**Change in volume per atom and distance to the site's neighbours of point defects in crystals that contain selenium**

These 10 point defects in crystals that contain selenium are listed with their change in volume per atom and distance to the site's neighbours, which we calculated with PBE+D3(BJ) in VASP.

| crystal | crystal structure | defect | change in volume (%) | mean distance to neighbours (Å) |
|---|---|---|---|---|
| Sb2TeSe2 | R3m | 25% Bi, +2% biaxial strain in the (0001) plane | -0.64 | 3.026 |
| Sn2SeS3 | Pmc2_1 | I-doped, cell of 24 atoms | 3.18 | 3.020 |
| In4TeSe2S | P3m1 | Br-doped, cell of 32 atoms | 0.86 | 2.848 |
| TeSe5 | C2 | 5% Sb | -0.49 | 2.678 |
| ZrHfSe4 | P-3m1 | As-doped, cell of 24 atoms | -1.53 | 2.655 |
| WSe2 | P6_3/mmc | 12.5% Ta, +0.8% biaxial strain in the (0001) plane | -0.76 | 2.564 |
| NbWSe2S2 | Pm | 25% As | -1.59 | 2.557 |
| InSe | P6_3/mmc | P-doped, cell of 32 atoms | -1.02 | 2.518 |
| TaSe2 | CdI2 type | 5.56% P, −2.25% biaxial strain in the (0001) plane | -0.90 | 2.462 |
| Mo2Se3S | P-6m2 | P-doped, cell of 36 atoms | -0.90 | 2.440 |

Sort by distance to the site's neighbours and the change in volume per atom mostly climbs along, though a few crystals step out of line. Take NbWSe2S2 with 25% As and P-doped Mo2Se3S: the distance to the site's neighbours is larger for NbWSe2S2 with 25% As (2.557 Å against 2.440 Å), but the change in volume per atom is smaller (-1.59 % against -0.90 %). As-doped ZrHfSe4 and TaSe2 with 5.56% P likewise go against the tendency. Although As-doped ZrHfSe4 has a larger distance to the site's neighbours than TaSe2 with 5.56% P (2.655 Å and 2.462 Å), the change in volume per atom of As-doped ZrHfSe4 is smaller (-1.53 % and -0.90 %). Sb2TeSe2 with 25% Bi has the largest distance to the site's neighbours in the table, 3.026 Å, while P-doped Mo2Se3S has the smallest, 2.440 Å.